## Table of gap between filled and empty levels, outward shift of the neighbours and maximum shift of a host atom for point defects in crystals that contain silicon

Below are 15 point defects in crystals that contain silicon. Their gap between filled and empty levels, outward shift of the neighbours and maximum shift of a host atom were computed at the PBE level with GPAW.

```
crystal    crystal structure                                                      defect  gap between filled and empty levels (eV)  mean outward shift of neighbours (Å)  max. shift of a host atom (Å)
SiGe2SnO8               Cmm2           Sn-on-Ge antisite (site 1 of 2), cell of 24 atoms                                     1.696                                 0.094                          0.122
Si4Ge                   C2/m           Ge-on-Si antisite (site 1 of 4), cell of 30 atoms                                     0.699                                 0.044                          0.045
Si2Ge                   C2/m           Ge-on-Si antisite (site 4 of 4), cell of 24 atoms                                     0.515                                 0.037                          0.043
Si3Ge7                   R3m           Ge-on-Si antisite (site 2 of 3), cell of 30 atoms                                     0.353                                 0.044                          0.045
Si3Ge5                  P3m1           Si-on-Ge antisite (site 1 of 5), cell of 32 atoms                                     0.336                                −0.038                          0.047
SiGe                    Pmma                         Si-on-Ge antisite, cell of 32 atoms                                     0.329                                −0.044                          0.045
Si11Ge5                   Pm           Si-on-Ge antisite (site 2 of 5), cell of 32 atoms                                     0.281                                −0.038                          0.047
SiGe2Sn                   Cm           Sn-on-Ge antisite (site 2 of 4), cell of 32 atoms                                     0.025                                 0.130                          0.135
SiGe5N8                  I-4                  Ge vacancy (site 2 of 2), cell of 27 atoms                                     0.000                                 0.034                          0.141
Ru4Si3Ge                  R3  Ru vacancy (next to 1 Ge, 6 Ru and 6 Si), cell of 31 atoms                                     0.000                                −0.060                          0.199
Si5GeN8                 R-3m                  Si vacancy (4-fold site), cell of 27 atoms                                     0.000                                 0.204                          0.238
SiGe2                   P3m1                  Ge vacancy (site 7 of 8), cell of 35 atoms                                     0.000                                −0.256                          0.306
SiC              zinc blende                                Si vacancy, cell of 53 atoms                                     0.000                                 0.185                          0.185
SiGe11                    Cm                 Ge vacancy (site 3 of 11), cell of 23 atoms                                     0.000                                −0.120                          0.438
Si3N4                  I-43d                                 N vacancy, cell of 27 atoms                                     0.000                                −0.059                          0.079
```

Next we compare the gap between filled and empty levels with the maximum shift of a host atom. Crystals with a larger gap between filled and empty levels mostly have a smaller maximum shift of a host atom. An example against the trend is the Sn-on-Ge antisite in SiGe2SnO8 compared with the Si-on-Ge antisite in SiGe. With 1.696 eV against 0.329 eV, the Sn-on-Ge antisite in SiGe2SnO8 has the larger gap between filled and empty levels. Its maximum shift of a host atom, however, is larger: 0.122 Å against 0.045 Å.